For 7 crystals of space group C2/m I calculated Poisson's ratio, bulk modulus, shear modulus and mean nearest-neighbour distance with r2SCAN+rVV10. The runs were done in the unnamed code, and the results are in the table.

```
crystal     Poisson's ratio  bulk modulus (GPa)  shear modulus (GPa)  mean nearest-neighbour distance (Å)
Ba2LaNbO6              0.36              133.07                42.68                                2.174
HfPt3Se8               0.27               36.49                19.39                                2.529
VSnSe4                 0.30               35.33                16.12                                2.568
In2Ag3BiO6             0.40              120.51                25.66                                2.114
MnI2                   0.26               19.69                11.00                                2.894
PbSe                   0.28               23.33                12.26                                2.803
MgCdH4O4               0.25               58.31                34.63                                1.206
```

As shear modulus goes up, mean nearest-neighbour distance mostly goes down: entries with a higher shear modulus usually show a smaller mean nearest-neighbour distance. Compare Ba2LaNbO6 with In2Ag3BiO6: shear modulus 42.68 GPa against 25.66 GPa, so Ba2LaNbO6 has the higher shear modulus. Its mean nearest-neighbour distance, 2.174 Å, is still larger than the 2.114 Å of In2Ag3BiO6. The largest mean nearest-neighbour distance in the table belongs to MnI2 (2.894 Å), the smallest to MgCdH4O4 (1.206 Å).

Whether every crystal listed can be made is not something these calculations tell you. Some are known only as calculated structures.